### Crystals that contain titanium: net spin moments per atom

Here are 16 crystals that contain titanium with their net spin moments per atom. These values come from r2SCAN calculations run in VASP 6.6.1. The crystal structures were relaxed beforehand with PBEsol, not with the method used for these values. Unlike the other columns, the mean atomic mass is simply worked out from the formula.

\begin{tabular}{lrr}
\hline
crystal & net moment per atom (μB) & mean atomic mass (u) \\
\hline
TiCuPbH6 (F-43m) & 0.094 & 36.07 \\
TiNbO4 (P-4m2) & 0.167 & 34.13 \\
ZrHfTi2Se8 (Pmm2) & 0.089 & 83.10 \\
EuTiO3 (I4/mcm) & 1.395 & 49.56 \\
HfTiN2 (P-6m2) & 0.176 & 63.59 \\
TiP (WC type) & 0.428 & 39.42 \\
TiV3O8 (Pmmm) & 0.250 & 27.39 \\
Ti3VO8 (C2/m) & 0.083 & 26.88 \\
Ti3TaO8 (Immm) & 0.083 & 37.71 \\
TiCrCuTe4 (Ima2) & 0.437 & 96.26 \\
HfTi2NbO8 (Cmmm) & 0.083 & 41.26 \\
Ca3TiAs2C (P-6m2) & 0.192 & 47.14 \\
HfTi2WO8 (P2) & 0.148 & 48.84 \\
TiOF (R-3m) & 0.333 & 27.62 \\
TiV3O8 (P2/m) & 0.250 & 27.39 \\
TiSi2SnC2 (Imm2) & 0.224 & 41.13 \\
\hline
\end{tabular}

Sorting by mean atomic mass doesn't put the net spin moment per atom values in any recognisable order for this table.